This entry collects the formation energy, mean nearest-neighbour distance and minimum direct gap of 18 crystals of four elements. All values come from r2SCAN calculations run in VASP.

```json
[
  {"crystal": "LiScPb2O6", "structure": "P-31m", "formation energy (eV/atom)": -1.801, "mean nearest-neighbour distance (Å)": 2.09, "minimum direct gap (eV)": 2.0},
  {"crystal": "MgAl4CdO8", "structure": "F-43m", "formation energy (eV/atom)": -3.009, "mean nearest-neighbour distance (Å)": 1.94, "minimum direct gap (eV)": 4.3},
  {"crystal": "Ba2TlPCl2", "structure": "P-6m2", "formation energy (eV/atom)": -1.608, "mean nearest-neighbour distance (Å)": 3.21, "minimum direct gap (eV)": 0.9},
  {"crystal": "Cd3Hg3SeS5", "structure": "P3m1", "formation energy (eV/atom)": -0.486, "mean nearest-neighbour distance (Å)": 2.57, "minimum direct gap (eV)": 0.3},
  {"crystal": "La3GeN3O2", "structure": "Fmm2", "formation energy (eV/atom)": -2.081, "mean nearest-neighbour distance (Å)": 2.14, "minimum direct gap (eV)": 2.4},
  {"crystal": "KScTi2O6", "structure": "Fm-3m", "formation energy (eV/atom)": -2.980, "mean nearest-neighbour distance (Å)": 2.08, "minimum direct gap (eV)": 1.5},
  {"crystal": "CaBe6CdS8", "structure": "P-42m", "formation energy (eV/atom)": -1.107, "mean nearest-neighbour distance (Å)": 2.22, "minimum direct gap (eV)": 3.4},
  {"crystal": "SrCaPt2O6", "structure": "P-6m2", "formation energy (eV/atom)": -1.580, "mean nearest-neighbour distance (Å)": 2.16, "minimum direct gap (eV)": 2.3},
  {"crystal": "AlGa4P4N", "structure": "R3m", "formation energy (eV/atom)": -0.494, "mean nearest-neighbour distance (Å)": 2.23, "minimum direct gap (eV)": 0.6},
  {"crystal": "MgGe2SnO7", "structure": "C2", "formation energy (eV/atom)": -2.073, "mean nearest-neighbour distance (Å)": 1.80, "minimum direct gap (eV)": 3.4},
  {"crystal": "Rb2Mg2SbP", "structure": "P4mm", "formation energy (eV/atom)": -0.725, "mean nearest-neighbour distance (Å)": 3.04, "minimum direct gap (eV)": 1.6},
  {"crystal": "LiAuH2S2", "structure": "Pm", "formation energy (eV/atom)": -0.391, "mean nearest-neighbour distance (Å)": 1.70, "minimum direct gap (eV)": 1.1},
  {"crystal": "Ca8MgCdSe10", "structure": "P3m1", "formation energy (eV/atom)": -1.916, "mean nearest-neighbour distance (Å)": 2.84, "minimum direct gap (eV)": 1.7},
  {"crystal": "LaAl2AsO6", "structure": "R32", "formation energy (eV/atom)": -2.756, "mean nearest-neighbour distance (Å)": 1.97, "minimum direct gap (eV)": 1.3},
  {"crystal": "GaIn3Te2S2", "structure": "F222", "formation energy (eV/atom)": -0.383, "mean nearest-neighbour distance (Å)": 2.82, "minimum direct gap (eV)": 0.2},
  {"crystal": "ZrSiN2O", "structure": "Cc", "formation energy (eV/atom)": -2.041, "mean nearest-neighbour distance (Å)": 1.73, "minimum direct gap (eV)": 3.8},
  {"crystal": "Ga2Cu2TeS3", "structure": "C2", "formation energy (eV/atom)": -0.587, "mean nearest-neighbour distance (Å)": 2.34, "minimum direct gap (eV)": 1.0},
  {"crystal": "SnPbCl2F2", "structure": "P4mm", "formation energy (eV/atom)": -1.897, "mean nearest-neighbour distance (Å)": 2.67, "minimum direct gap (eV)": 3.5}
]
```

On the whole, the minimum direct gap runs against the formation energy. Where the formation energy is higher, the minimum direct gap is usually smaller. Compare CaBe6CdS8 with LaAl2AsO6. The former has the higher formation energy, -1.107 eV/atom against -2.756 eV/atom, but its minimum direct gap is larger, 3.4 eV against 1.3 eV. No crystal here exceeds GaIn3Te2S2 in formation energy, and none falls below MgAl4CdO8, whose value of -3.009 eV/atom compares with -0.383 eV/atom for GaIn3Te2S2. With a formation energy of -3.009 eV/atom for MgAl4CdO8 and -2.980 eV/atom for KScTi2O6, the two are close in this respect, whereas the minimum direct gap is 4.3 eV for MgAl4CdO8 and 1.5 eV for KScTi2O6. A mean formation energy of -2.290 eV/atom is found for the 8 crystals that contain oxygen, compared with -0.959 eV/atom for all other entries.